Calculated volume per atom, maximum zone-centre phonon frequency without LO shift and density of states near the Fermi level of crystals of two elements

For 10 crystals of two elements, the volume per atom, maximum zone-centre phonon frequency without LO shift and density of states near the Fermi level were calculated with LDA in GPAW and are given below. No calculation is involved in the mean atomic mass. It is fixed by the formula.

```
crystal	volume per atom (Å³)	max. phonon at Γ, no LO shift (cm⁻¹)	mean atomic mass (u)	DOS within 0.2 eV of the Fermi level (states/eV per atom)
LuMg (CsCl type)	23.63	233.80	99.6	1.144
Ta3Mo (P4/mmm)	16.56	204.89	159.7	1.094
WS3 (ReO3 type)	24.41	388.99	70.0	0.613
NbMo (CsCl type)	15.90	261.00	94.4	0.570
TiH2 (fluorite)	6.82	1341.57	16.6	0.554
Al2Ir (antifluorite)	16.33	329.72	82.1	0.414
TaB2 (P6/mmm)	8.84	826.55	67.5	0.311
ZnCu (CsCl type)	11.84	216.74	64.5	0.237
SiSn (R-3m)	26.05	452.80	73.4	0.231
Ge3C (R3m)	16.70	635.07	57.5	0.152
```

The highest maximum zone-centre phonon frequency without LO shift belongs to TiH2 and the lowest maximum zone-centre phonon frequency without LO shift to Ta3Mo. Across the table, the maximum zone-centre phonon frequency without LO shift largely falls as the mean atomic mass rises. Al2Ir has a higher mean atomic mass than ZnCu, 82.1 u against 64.5 u, but a higher maximum zone-centre phonon frequency without LO shift, 329.72 cm⁻¹ against 216.74 cm⁻¹. This runs against the trend.